Computed mean nearest-neighbour distance, work function and net spin moment per atom for a set of films that contain nickel

For 18 films that contain nickel, the table reports the mean nearest-neighbour distance, work function and net spin moment per atom. All entries come from PBEsol calculations that we run in Quantum ESPRESSO 7.5.

```
crystal,crystal structure,film,mean nearest-neighbour distance (Å),work function (eV),net moment per atom (μB)
Ni3Cu2O5(001),–,"10 Å, Cu at the surface",1.977,4.39,0.3
MgNiO2(11-20),R-3m,7.4 Å,1.999,3.91,0.4
VNiSi(110),half-Heusler,5.7 Å,2.293,4.73,0.1
Fe3Ni2(110),–,"8 Å, Fe at the surface",2.333,4.47,1.9
FeCo2Ni(110),P4/mmm,3.5 Å,2.340,4.76,1.8
FeCoNi2(110),Pmmm,4.0 Å,2.381,5.21,1.5
Ni2Pd(11-20),P-3m1,3.9 Å,2.383,4.72,0.7
CoNi2Pt2(010),Imm2,3.6 Å,2.387,5.08,0.9
Al6Co2NiRu3(10-10),P-3m1,3.6 Å,2.391,4.52,0.2
FeNi(10-10),R-3m,5.0 Å,2.414,4.68,1.8
MnGaNi2(100),I4/mmm,5.6 Å,2.440,4.53,1.1
MnNi(110),CsCl type,10.1 Å,2.440,4.74,2.2
MnFe2Ni9(0001),P-3m1,18.2 Å,2.449,5.21,1.2
CoNiCu(100),C2/m,6.1 Å,2.450,5.25,0.8
Al2Ni9Ge(0001),P-3m1,6.1 Å,2.451,4.97,0.1
Fe2Co2NiPt(010),Amm2,7.3 Å,2.457,4.84,1.7
NiPd(10-10),R-3m,6.1 Å,2.461,5.04,0.6
NiPt(110),P4/mmm,13.3 Å,2.576,5.43,0.6
```

No systematic connection between work function and net spin moment per atom appears in these data. VNiSi(110) and MnNi(110) show that a similar work function (4.73 eV, 4.74 eV) does not imply a similar net spin moment per atom (0.1 μB, 2.2 μB).